This table covers 8 crystals that contain arsenic. Its columns give the density and maximum zone-centre phonon frequency without LO shift, computed with vdW-DF-C09 using SIESTA.

```
crystal             density (g/cm³)  max. phonon at Γ, no LO shift (cm⁻¹)
Ca3SbAs (Pm-3m)                 3.3                                   319
Mg3As2 (P-3m1)                  3.5                                   292
AlGa2SbAs2 (P3m1)               4.8                                   364
GaInAs2 (P-4m2)                 5.3                                   237
Ga2InSbAs2 (P3m1)               5.3                                   244
InAs (zinc blende)              5.5                                   218
SrAuAs (P6_3/mmc)               8.2                                   173
BiAs (R3m)                      8.4                                   150
```

AlGa2SbAs2 has the highest maximum zone-centre phonon frequency without LO shift here, 364 cm⁻¹. BiAs has the lowest, 150 cm⁻¹. Put the density next to the maximum zone-centre phonon frequency without LO shift. Where the density is higher, the maximum zone-centre phonon frequency without LO shift is mostly lower. Compare AlGa2SbAs2 with Ca3SbAs. The density is 4.8 g/cm³ for AlGa2SbAs2 and 3.3 g/cm³ for Ca3SbAs. The maximum zone-centre phonon frequency without LO shift is 364 cm⁻¹ for AlGa2SbAs2 and 319 cm⁻¹ for Ca3SbAs. So here the trend breaks, since the maximum zone-centre phonon frequency without LO shift of AlGa2SbAs2 is higher.